Exercise: comparing product of resistivity and mean free path and longitudinal speed of sound across crystals that contain lead

We start from a table of 10 crystals that contain lead. The columns give the product of resistivity and mean free path and longitudinal speed of sound, which were obtained from PBE calculations run in VASP 6.6.1.

| crystal | structure | resistivity × mean free path (×10⁻¹⁶ Ω m²) | longitudinal speed of sound (km/s) |
|---|---|---|---|
| Pt3Pb | Cu3Au type | 36.43 | 3.523 |
| La3PbC | Pm-3m | 25.89 | 3.936 |
| Y3PbC | Pm-3m | 21.87 | 4.807 |
| Sc3PbC | Pm-3m | 20.23 | 5.669 |
| LaSnPb2 | P4/mmm | 10.85 | 2.898 |
| LaSn2Pb | P4/mmm | 10.74 | 3.173 |
| LaPb3 | Cu3Au type | 10.62 | 2.707 |
| PtPb | NiAs type | 10.32 | 2.994 |
| Li2InPb | Heusler | 9.98 | 2.805 |
| LiPb | CsCl type | 8.60 | 2.489 |

In most rows, the longitudinal speed of sound is higher when the product of resistivity and mean free path is larger. This is a tendency rather than a strict rule. An exception appears with Pt3Pb and Sc3PbC. Although Pt3Pb has the larger product of resistivity and mean free path (36.43 ×10⁻¹⁶ Ω m² against 20.23 ×10⁻¹⁶ Ω m²), its longitudinal speed of sound of 3.523 km/s is lower than the 5.669 km/s of Sc3PbC. Of all the crystals listed, Pt3Pb has the largest product of resistivity and mean free path, 36.43 ×10⁻¹⁶ Ω m², while LiPb has the smallest, 8.60 ×10⁻¹⁶ Ω m².